Each row below is one of 12 point defects in crystals that contain arsenic, with its defect formation energy, maximum shift of a host atom and outward shift of the neighbours as calculated by VASP 6.6.1 using r2SCAN.

\begin{tabular}{lrrrrr}
\hline
crystal & crystal structure & defect & defect formation energy (eV) & max. shift of a host atom (Å) & mean outward shift of neighbours (Å) \\
\hline
ScAsO4 & I4\_1/amd & As vacancy, cell of 35 atoms & 8.84 & 1.671 & -0.463 \\
AlGaAsP & Pmm2 & As vacancy, cell of 31 atoms & 3.97 & 0.426 & -0.236 \\
Ca3Ag3AsP2 & P-6 & P vacancy (next to 3 Ag and 6 Ca), cell of 26 atoms & 3.71 & 0.050 & 0.007 \\
Al3GaSb3As & R3m & Sb vacancy (next to 1 Al and 3 Ga), cell of 31 atoms & 3.21 & 0.630 & -0.180 \\
Al3GaBiAs3 & R3m & Ga vacancy, cell of 31 atoms & 3.09 & 0.219 & -0.126 \\
Al3In3SbAs5 & P3m1 & As vacancy (site 3 of 5), cell of 35 atoms & 3.04 & 0.399 & -0.302 \\
In3AsP2 & Pmm2 & In-on-As antisite, cell of 24 atoms & 2.48 & 0.140 & 0.116 \\
AlGa2InAs4 & Pm & In-on-Ga antisite (site 1 of 2), cell of 32 atoms & 0.19 & 0.143 & 0.133 \\
Sb2AsS2 & C2/m & Sb-on-As antisite, cell of 30 atoms & 0.16 & 0.124 & 0.115 \\
GaIn4As5 & R3m & Ga-on-In antisite (site 1 of 4), cell of 30 atoms & -0.06 & 0.157 & -0.139 \\
Ga2In4As3P3 & Cm & As-on-P antisite (site 3 of 3), cell of 24 atoms & -0.10 & 0.060 & 0.053 \\
Al3SbAs2 & I-4m2 & As-on-Sb antisite, cell of 30 atoms & -0.86 & 0.146 & -0.145 \\
\hline
\end{tabular}

Among the crystals in the table, the As vacancy in ScAsO4 has the largest maximum shift of a host atom at 1.671 Å, and the P vacancy in Ca3Ag3AsP2 has the smallest at 0.050 Å. As a rule of thumb for this set, the larger the maximum shift of a host atom, the smaller the outward shift of the neighbours, with some exceptions. The trend does not hold for the In-on-Ga antisite in AlGa2InAs4 and the P vacancy in Ca3Ag3AsP2. The In-on-Ga antisite in AlGa2InAs4 has a larger maximum shift of a host atom than the P vacancy in Ca3Ag3AsP2 (0.143 Å and 0.050 Å). Its outward shift of the neighbours of 0.133 Å is still larger than the 0.007 Å of the P vacancy in Ca3Ag3AsP2. Defect energies are given for neutral defects, with atoms exchanged with the pure elements.